### Crystals of space group Fmmm: density and Fermi velocity

Below are the density and Fermi velocity of 8 crystals of space group Fmmm. The values come from PBEsol calculations done in Quantum ESPRESSO, not from measurement.

| crystal | density (g/cm³) | mean Fermi velocity (×10⁵ m/s) |
|---|---|---|
| V2F | 5.62 | 3.1 |
| CrFe2 | 8.30 | 3.4 |
| Ta2F | 13.46 | 5.1 |
| Nb2F | 7.30 | 5.2 |
| Ta2W | 17.91 | 5.6 |
| ReMo2 | 13.90 | 6.5 |
| AgRe2 | 17.14 | 6.6 |
| Re2W | 20.53 | 6.8 |

In most cases, the crystal with the higher Fermi velocity also has the higher density. Compare Nb2F and CrFe2: Nb2F has a higher Fermi velocity, 5.2 ×10⁵ m/s against 3.4 ×10⁵ m/s, and still its density of 7.30 g/cm³ is lower than the 8.30 g/cm³ of CrFe2. The 3 crystals that contain fluorine have a mean density of 8.79 g/cm³, the others one of 15.56 g/cm³.